### Lattice parameter b and volume per atom of crystals of space group Cmmm

All values of lattice parameter b and volume per atom in this table come from BLYP calculations performed with Quantum ESPRESSO on 8 crystals of space group Cmmm.

\begin{tabular}{lrr}
\hline
crystal & b (Å) & volume per atom (Å³) \\
\hline
Ta3NbC4 & 9.0468 & 11.6 \\
TiTa3C4 & 8.9881 & 11.3 \\
Ta3AlC4 & 8.9873 & 11.2 \\
ZrSiO4 & 6.6720 & 10.8 \\
HfSiO4 & 6.6370 & 10.7 \\
TiGeO4 & 6.5699 & 10.6 \\
SnSiO4 & 6.5692 & 10.5 \\
SiGeO4 & 6.2743 & 9.1 \\
\hline
\end{tabular}

If the table is arranged by lattice parameter b, the volume per atom follows the same order throughout. The 3 crystals that contain tantalum have a mean volume per atom of 11.4 Å³, compared with 10.3 Å³ for the rest. At the upper end of the range of volume per atom lies Ta3NbC4 with 11.6 Å³, and at the lower end SiGeO4 with 9.1 Å³.